## Calculated change in volume per atom and gap between filled and empty levels of sulfur-doped crystals

The table below lists the change in volume per atom and gap between filled and empty levels of 11 sulfur-doped crystals, all calculated with HSE06 in the unnamed plane-wave code.

```
crystal	crystal structure	defect	change in volume (%)	gap between filled and empty levels (eV)
Cu2ZnSnSe4	I-4	S-doped, cell of 40 atoms	-0.74	0.9
ZnCu2SiTe4	I-42m	S-doped, cell of 32 atoms	-2.22	1.1
Al4CdP4Se	R3m	S-doped, cell of 40 atoms	-0.62	2.4
Ta2O5	Cmmm	S-doped, cell of 42 atoms	0.37	2.8
MgTe	R3m	S-doped, cell of 24 atoms	-3.26	3.1
Mg2GeO4	spinel	S-doped, cell of 56 atoms	2.70	3.9
CaTiGeO5	C2/c	S-doped, cell of 32 atoms	4.52	4.2
ZrSiO4	I4_1/a	S-doped, cell of 24 atoms	5.12	4.3
ZnAl2O4	spinel	S-doped, cell of 28 atoms	4.67	4.5
Sr2Hf3O8	C2/m	S-doped, cell of 26 atoms	2.87	5.1
MgSiO3	Pnma	S-doped, cell of 40 atoms	4.48	6.0
```

At the top end of the gap between filled and empty levels values sits S-doped MgSiO3 with 6.0 eV. At the bottom end is S-doped Cu2ZnSnSe4 with 0.9 eV. Broadly, where the change in volume per atom is larger, the gap between filled and empty levels is larger too.

One departure concerns S-doped ZrSiO4 and S-doped MgSiO3. With 5.12 %, S-doped ZrSiO4 has a larger change in volume per atom than S-doped MgSiO3 with 4.48 %, but its gap between filled and empty levels is smaller: 4.3 eV compared with 6.0 eV. The tendency also fails for S-doped Cu2ZnSnSe4 compared with S-doped MgTe. The change in volume per atom of S-doped Cu2ZnSnSe4 is larger (−0.74 % against −3.26 %), and yet its gap between filled and empty levels is smaller than that of S-doped MgTe (0.9 eV against 3.1 eV). Of the crystals listed, 7 contain oxygen. Their gap between filled and empty levels averages 4.4 eV, against 1.9 eV for the remaining ones.